The elastic constant C12 and formation energy given here for 7 crystals of four elements were obtained by calculation, with r2SCAN as the method and the unnamed code as the code. The mean atomic mass is taken from the chemical formula and does not depend on the calculations.

```
crystal	C12 (GPa)	formation energy (eV/atom)	mean atomic mass (u)
LiLuRhSb (F-43m)	85.17	-0.9055	101.64
AlInSbAs (P3m1)	39.14	-0.3467	84.62
LiYRhSb (F-43m)	76.73	-0.9296	80.13
LiScRhSb (F-43m)	91.56	-0.9480	69.14
Cd2BiSbO6 (R3)	134.58	-1.3925	65.16
AlCoCuRu (P4mm)	181.32	-0.0873	62.63
Zn2GaPN4 (I-4)	140.84	-0.5941	35.94
```

The highest elastic constant C12 in this set belongs to AlCoCuRu (181.32 GPa), and the lowest elastic constant C12 belongs to AlInSbAs (39.14 GPa). Across the table, crystals with a higher elastic constant C12 mostly have a lower mean atomic mass, although the link is not strict. A counterexample appears with LiLuRhSb and AlInSbAs: with 85.17 GPa against 39.14 GPa, LiLuRhSb has the higher elastic constant C12, and still its mean atomic mass is higher, at 101.64 u compared with 84.62 u.